The following values are calculated, not measured: mean nearest-neighbour distance and maximum atomic spin moment for 7 crystals of three elements, obtained with PBE in Quantum ESPRESSO.

| crystal | mean nearest-neighbour distance (Å) | max. spin moment of an atom (μB) |
|---|---|---|
| MnAl4Cu (I422) | 2.51 | 1.22 |
| AlCoNi2 (R3m) | 2.47 | 1.47 |
| Zr3VN4 (Pm-3m) | 2.26 | 1.67 |
| CoNi2Cu3 (Pmmm) | 2.49 | 1.83 |
| Fe2Co3Ni3 (P-4m2) | 2.49 | 2.79 |
| Cr2FeS4 (spinel) | 2.31 | 2.97 |
| MnAlNi6 (P4/mmm) | 2.52 | 3.22 |

At the upper end of the maximum atomic spin moment values is MnAlNi6 with 3.22 μB. At the lower end is MnAl4Cu with 1.22 μB. The maximum atomic spin moment does not follow the mean nearest-neighbour distance in any recognisable pattern here. For MnAl4Cu the mean nearest-neighbour distance is 2.51 Å, and for MnAlNi6 it is 2.52 Å, so the two are close. Their maximum atomic spin moments, however, are 1.22 μB and 3.22 μB.